For 7 crystals that contain vanadium, effective electron mass, minimum direct gap and volume per atom were computed using WC in SIESTA, and the results are collected below. The column for mean atomic mass is taken from the formula of each crystal.

```json
[
  {"crystal": "VPO5", "structure": "C2/c", "mean atomic mass (u)": 23.13, "electron mass (mₑ)": 0.9, "minimum direct gap (eV)": 1.3, "volume per atom (Å³)": 11.3},
  {"crystal": "VZn3N3", "structure": "P6_3/mmc", "mean atomic mass (u)": 41.30, "electron mass (mₑ)": 0.2, "minimum direct gap (eV)": 0.5, "volume per atom (Å³)": 11.8},
  {"crystal": "V2O5", "structure": "Cm", "mean atomic mass (u)": 25.98, "electron mass (mₑ)": 3.7, "minimum direct gap (eV)": 1.5, "volume per atom (Å³)": 11.9},
  {"crystal": "Mg3VN3", "structure": "Cmcm", "mean atomic mass (u)": 23.70, "electron mass (mₑ)": 0.2, "minimum direct gap (eV)": 0.5, "volume per atom (Å³)": 12.0},
  {"crystal": "VTlF8", "structure": "Amm2", "mean atomic mass (u)": 40.73, "electron mass (mₑ)": 0.4, "minimum direct gap (eV)": 1.7, "volume per atom (Å³)": 13.7},
  {"crystal": "Sr3V2O8", "structure": "R-3m", "mean atomic mass (u)": 37.90, "electron mass (mₑ)": 2.0, "minimum direct gap (eV)": 3.7, "volume per atom (Å³)": 13.9},
  {"crystal": "Ta3VO10", "structure": "Amm2", "mean atomic mass (u)": 53.84, "electron mass (mₑ)": 1.3, "minimum direct gap (eV)": 2.0, "volume per atom (Å³)": 16.2}
]
```

In general, minimum direct gap and volume per atom go up together here, with a few departures. VPO5 and Mg3VN3 go against this: VPO5 has the larger minimum direct gap (1.3 eV against 0.5 eV), yet its volume per atom is smaller, 11.3 Å³ against 12.0 Å³.